The table lists the mean nearest-neighbour distance and formation energy of 12 crystals that contain tantalum, calculated with r2SCAN+D3(BJ) in the unnamed code. The mean atomic mass is independent of the calculations, being determined by the formula.

```
crystal	structure	mean nearest-neighbour distance (Å)	formation energy (eV/atom)	mean atomic mass (u)
ScTaBi2Cl2	P2/m	2.66	-0.6965	119.1
Hf4Ta3VSi8	Pmm2	2.59	-0.3720	95.8
Hf3TaSe6S2	P2/m	2.58	-1.4519	104.5
TaPtSe4	P2/m	2.55	-0.5602	115.3
TaNbS4	P-6m2	2.47	-1.2827	67.0
TaPtS4	P2/m	2.42	-0.7701	84.0
TaMo3S8	Pmm2	2.41	-1.1111	60.4
Ca2TaInO6	P4/mmm	2.11	-2.7977	47.2
Ca2ScTaO6	P4/mmm	2.10	-3.3728	40.2
Na2Li2TaNb3O12	R3	1.95	-2.8115	35.6
ScTaO4	P2/c	1.95	-3.5112	48.3
Ta2O5	C2/c	1.89	-3.0960	63.1
```

The lowest formation energy, -3.5112 eV/atom, belongs to ScTaO4, and the highest, -0.3720 eV/atom, to Hf4Ta3VSi8. Crystals with a larger mean nearest-neighbour distance tend to have a higher formation energy as well. One departure from this trend concerns Hf3TaSe6S2 and TaPtS4. Although the mean nearest-neighbour distance of Hf3TaSe6S2 is larger (2.58 Å versus 2.42 Å), its formation energy is lower (-1.4519 eV/atom versus -0.7701 eV/atom). Of the crystals listed, 5 contain oxygen. Their formation energy averages -3.1178 eV/atom, that of the others -0.8921 eV/atom.